## Comparing crystals that contain oxygen by bulk modulus, basal-plane lattice thermal conductivity at 300 K and static permittivity

Below you will find 6 crystals that contain oxygen. Their bulk modulus, basal-plane lattice thermal conductivity at 300 K and static permittivity were calculated with PBEsol, and Quantum ESPRESSO 7.5 was the program used.

\begin{tabular}{lrrr}
\hline
crystal & bulk modulus (GPa) & basal-plane lattice thermal conductivity at 300 K (W/(m K)) & static relative permittivity \\
\hline
CaLi2GeO4 (I-42m) & 89 & 7.8 & 10 \\
GaCuO2 (P6\_3/mmc) & 170 & 20.3 & 10 \\
GaInO3 (P6\_3/mmc) & 190 & 21.3 & 13 \\
GeO2 (I4\_1/amd) & 182 & 32.4 & 12 \\
NaNbO2 (P6\_3/mmc) & 154 & 41.6 & 11 \\
BeO (wurtzite) & 219 & 361.5 & 7 \\
\hline
\end{tabular}

Next, look at basal-plane lattice thermal conductivity at 300 K against static permittivity. Here the values do not follow any clear pattern. The highest static permittivity belongs to GaInO3, at 13. At the other end sits BeO, whose static permittivity of 7 is the lowest in the table.